### Crystals that contain tungsten: shear modulus, elastic constant C33 and elastic constant C13

This table holds calculated shear modulus, elastic constant C33 and elastic constant C13 of 7 crystals that contain tungsten. Method: PET-OMat-S, program: UPET 0.3.1.

```
crystal   structure  shear modulus (GPa)  C33 (GPa)  C13 (GPa)
Ba2CeWS6     P4/mmm                27.00     131.96         32
Au4W           I4/m                17.53     163.37        159
Al3W2        I4/mmm                60.31     269.99        122
TiCoRuW        P4mm                81.79     302.50        192
Al3Ru3W2      P-6m2                61.39     371.16        175
Ta2WMo3      P4/mmm                87.33     391.19        162
MnW3           R-3m               118.12     452.64        178
```

The highest shear modulus belongs to MnW3 (118.12 GPa), the lowest to Au4W (17.53 GPa). A higher shear modulus is mostly found in crystals whose elastic constant C33 is higher. Compare Au4W and Ba2CeWS6: the elastic constant C33 is higher for Au4W (163.37 GPa, against 131.96 GPa), but the shear modulus is lower (17.53 GPa, against 27.00 GPa).